## Table of Debye temperature, mean nearest-neighbour distance and shear modulus for crystals that contain titanium

For 8 crystals that contain titanium, the table gives Debye temperature, mean nearest-neighbour distance and shear modulus as calculated with PET-OMat-S in UPET 0.3.1.

| crystal | structure | elastic Debye temperature (K) | mean nearest-neighbour distance (Å) | shear modulus (GPa) |
|---|---|---|---|---|
| NaTiIN | R3m | 321 | 2.4662 | 31.03 |
| TiNbCo2 | P4/mmm | 393 | 2.5571 | 62.12 |
| Ti2Al5Ag | P2 | 345 | 2.7722 | 29.25 |
| TiFe2Mo | P4/mmm | 461 | 2.5339 | 86.86 |
| ZrTiPb2O6 | P4/mmm | 449 | 2.1753 | 82.66 |
| Ti2CoSi | F-43m | 401 | 2.6060 | 45.38 |
| TiV3Al2C2 | P3m1 | 712 | 2.2122 | 117.34 |
| Ba2HfTiO6 | P4mm | 488 | 2.1601 | 89.79 |

The mean nearest-neighbour distance mostly falls as the shear modulus rises: a higher shear modulus tends to mean a smaller mean nearest-neighbour distance. Exceptions exist. For TiNbCo2, the shear modulus is 62.12 GPa and the mean nearest-neighbour distance 2.5571 Å, for NaTiIN they are 31.03 GPa and 2.4662 Å, so the shear modulus of TiNbCo2 is higher while its mean nearest-neighbour distance is larger.

Such calculations leave open whether all of these crystals can be made. Several exist only on paper.